**Density of states near the Fermi level and net spin moment per atom of crystals that contain molybdenum**

GPAW calculations at the PBEsol level gave the density of states near the Fermi level and net spin moment per atom of 9 crystals that contain molybdenum shown in the table.

```
crystal	structure	DOS within 0.2 eV of the Fermi level (states/eV per atom)	net moment per atom (μB)
In2Fe3Mo3	R-3m	1.0	0.6
AlFe2Mo	Heusler	0.9	0.2
CrMoBiSb3	Pm	0.8	0.5
FePt2Mo	P4/mmm	0.6	0.8
ZnFeCuMo	P4mm	0.6	0.6
Sr2CdMoS6	I4/m	0.6	0.1
K2MoCl6	Fm-3m	0.5	0.2
MnWMoB2	Cmmm	0.5	0.4
MnMoB2O6	R-3	0.4	0.7
```

A clear trend of the density of states near the Fermi level with the net spin moment per atom is not found for these crystals. The 4 crystals that contain iron have a mean density of states near the Fermi level of 0.8 states/eV per atom. For the others, the mean is 0.6 states/eV per atom.